Calculations with SevenNet-l3i5 in SevenNet gave the density, formation energy and volume per atom of 7 crystals of space group P6_3/mmc that contain silver, which are collected in this table.

\begin{tabular}{lrrr}
\hline
crystal & density (g/cm³) & formation energy (eV/atom) & volume per atom (Å³) \\
\hline
CaAgAs & 5.4 & -0.7504 & 22.9 \\
TiAg3 & 8.7 & 0.0965 & 17.7 \\
ZnAg3 & 9.4 & -0.0292 & 17.2 \\
Li3Ag & 3.1 & -0.1559 & 17.0 \\
GdAgPb & 10.2 & -0.4086 & 25.7 \\
Mg3Ag & 3.7 & -0.1155 & 20.4 \\
BaAgP & 5.7 & -0.7569 & 26.8 \\
\hline
\end{tabular}

Where the formation energy was higher, the volume per atom was usually smaller. The tendency did not hold for TiAg3 and Li3Ag. TiAg3 had a formation energy of 0.0965 eV/atom and a volume per atom of 17.7 Å³, while Li3Ag had -0.1559 eV/atom and 17.0 Å³, so the higher formation energy came with the larger volume per atom. No crystal in the table had a volume per atom above that of BaAgP, which was 26.8 Å³, or below that of Li3Ag, which was 17.0 Å³.